Crystals of space group I4/mmm that contain silver, calculated band gap and lattice parameter a

Below are band gap and lattice parameter a of 6 crystals of space group I4/mmm that contain silver. All values were calculated in SIESTA with vdW-DF-cx.

\begin{tabular}{lrr}
\hline
crystal & band gap (eV) & a (Å) \\
\hline
MgAg6 & 0.000 & 2.97 \\
CdAg2 & 0.000 & 3.39 \\
Li4AgF5 & 0.641 & 3.17 \\
Li4AgI5 & 1.524 & 4.22 \\
Li4AgBr5 & 1.880 & 3.92 \\
Li4AgCl5 & 2.202 & 3.71 \\
\hline
\end{tabular}

Crystals with a larger band gap mostly have a larger lattice parameter a. The trend does not hold for Li4AgCl5 and Li4AgI5. Li4AgCl5 has the larger band gap, 2.202 eV against 1.524 eV, but its lattice parameter a is smaller, 3.71 Å against 4.22 Å.